Computed degree of spin polarisation near the Fermi level and net spin moment per atom for crystals that contain titanium

Here are 9 crystals that contain titanium. Their degree of spin polarisation near the Fermi level and net spin moment per atom were calculated with r2SCAN in VASP 6.6.1. Geometries come from an earlier relaxation with PBE.

```
crystal    structure  degree of spin polarisation (%)  net moment per atom (μB)
PrTiSO2       P4/mmm                            66.05                       0.5
ZrTiCrN3        P3m1                             5.31                       0.4
TiN          WC type                            36.15                       0.4
TiWO4           Imm2                            62.25                       0.3
ScTiO3          R-3c                            98.69                       0.2
Sr2TiRuO6       I4/m                           100.00                       0.2
TiVO4          I-4m2                            99.99                       0.2
LaTiAl2O6     P4/mmm                           100.00                       0.1
TiGa3O6           R3                            97.07                       0.1
```

Crystals with a larger net spin moment per atom mostly have a lower degree of spin polarisation near the Fermi level. Sr2TiRuO6 breaks the pattern relative to TiGa3O6, with a larger net spin moment per atom (0.2 μB vs 0.1 μB) but a higher degree of spin polarisation near the Fermi level (100.00 % vs 97.07 %).